**Table of volume per atom, elastic constant C11, Young's modulus and elastic constant C44, crystals of three elements**

This table covers 11 crystals of three elements. The columns give volume per atom, elastic constant C11, Young's modulus and elastic constant C44, calculated with PBE+D3 in SIESTA.

| crystal | volume per atom (Å³) | C11 (GPa) | Young's modulus (GPa) | C44 (GPa) |
|---|---|---|---|---|
| ZnGeAs2 (I-42d) | 23.10 | 103.78 | 97 | 50.5 |
| Cd2SeS (R3m) | 27.01 | 82.20 | 41 | 12.5 |
| Ca3Se2S (P-6m2) | 25.05 | 90.95 | 80 | 30.8 |
| Mg2PBr (R3m) | 27.40 | 63.36 | 26 | 6.2 |
| Mg2PCl (R3m) | 25.30 | 72.09 | 31 | 10.8 |
| GaInS2 (R3m) | 24.37 | 84.31 | 46 | 11.3 |
| Ba3Se2S (P-6m2) | 34.70 | 62.29 | 53 | 26.2 |
| MgHgI4 (P-4m2) | 41.47 | 32.39 | 13 | 6.4 |
| Zn3CdSe4 (P3m1) | 24.61 | 89.32 | 55 | 17.0 |
| Ca2AsCl (P3m1) | 29.76 | 62.68 | 22 | 1.2 |
| In5AsP4 (I-4) | 26.82 | 93.52 | 76 | 39.7 |

Where the elastic constant C11 is higher, the Young's modulus is mostly higher too. Mg2PCl and Ba3Se2S break the trend. The elastic constant C11 is higher for Mg2PCl (72.09 GPa) than for Ba3Se2S (62.29 GPa). The Young's modulus is lower for Mg2PCl (31 GPa) than for Ba3Se2S (53 GPa). 3 crystals contain magnesium. Their mean elastic constant C11 is 55.95 GPa. For the others it is 83.63 GPa. ZnGeAs2 has the highest elastic constant C11 in the table, 103.78 GPa. The lowest elastic constant C11 belongs to MgHgI4, with 32.39 GPa.